The table below lists density of states near the Fermi level, mean nearest-neighbour distance and formation energy for 9 crystals of space group Im-3m. All values are calculated, using r2SCAN in VASP.

```
crystal,DOS within 0.2 eV of the Fermi level (states/eV per atom),mean nearest-neighbour distance (Å),formation energy (eV/atom)
Al4RhRu3,0.65,2.583,-0.8506
Al4Ni3Rh,0.53,2.513,-0.7738
Al4Co3Rh,0.33,2.485,-0.6907
Ga4NiIr3,0.52,2.602,-0.3954
Ga4FeIr3,0.18,2.591,-0.3147
AlNi4Ge3,0.38,2.515,-0.1597
Ta7Nb,1.32,2.868,0.0108
InNi4Ge3,0.45,2.585,0.0199
Tl4Pt,0.64,2.872,0.0901
```

There is a rough trend. A higher formation energy mostly comes with a larger mean nearest-neighbour distance. The trend breaks for Al4Co3Rh and Al4RhRu3. Their formation energies are -0.6907 eV/atom and -0.8506 eV/atom, their mean nearest-neighbour distances 2.485 Å and 2.583 Å. So Al4Co3Rh has the higher formation energy but a smaller mean nearest-neighbour distance. Likewise for AlNi4Ge3 and Ga4NiIr3. For AlNi4Ge3 the formation energy is -0.1597 eV/atom, for Ga4NiIr3 it is -0.3954 eV/atom. So AlNi4Ge3 has the higher formation energy. But the mean nearest-neighbour distance of AlNi4Ge3 (2.515 Å) is smaller than that of Ga4NiIr3 (2.602 Å). The formation energy ranges from -0.8506 eV/atom for Al4RhRu3 to 0.0901 eV/atom for Tl4Pt. Group the crystals by whether they contain rhodium. The 3 that do have a mean formation energy of -0.7717 eV/atom. The others come to -0.1248 eV/atom.